The table lists change in volume per atom, density of states near the Fermi level and distance to the site's neighbours for 9 point defects in crystals that contain gold, calculated at the PBE level with GPAW.

| crystal | crystal structure | defect | change in volume (%) | DOS within 0.4 eV of the Fermi level (states/eV per atom) | mean distance to neighbours (Å) |
|---|---|---|---|---|---|
| LiAuSn | P6_3/mmc | 25% Cd | 3.5 | 0.3 | 3.15 |
| Cu5AuSn6 | P-3m1 | 16.7% In | -0.9 | 0.4 | 2.79 |
| AuSb2 | Pa-3 | 12.5% Sn | -0.4 | 0.4 | 2.83 |
| Al5AuW2 | P4/mmm | Li-doped, cell of 32 atoms | -1.5 | 0.3 | 2.73 |
| BeAu | P2_13 | 25% In | 4.9 | 0.2 | 2.66 |
| Li4GaAu2Pb | R3m | Sn-doped, cell of 32 atoms | -1.1 | 0.3 | 3.00 |
| GaAu | Pnma | 12.5% Pt | -1.8 | 0.3 | 2.83 |
| ZrHfGa3Au | R3m | Sn-doped, cell of 24 atoms | 1.9 | 0.6 | 2.78 |
| ZnAu | CsCl type | In-doped, cell of 32 atoms | 1.8 | 0.2 | 2.87 |

Across the table, the density of states near the Fermi level gives little indication of the distance to the site's neighbours. The distance to the site's neighbours is largest for LiAuSn with 25% Cd, at 3.15 Å, and smallest for BeAu with 25% In, at 2.66 Å.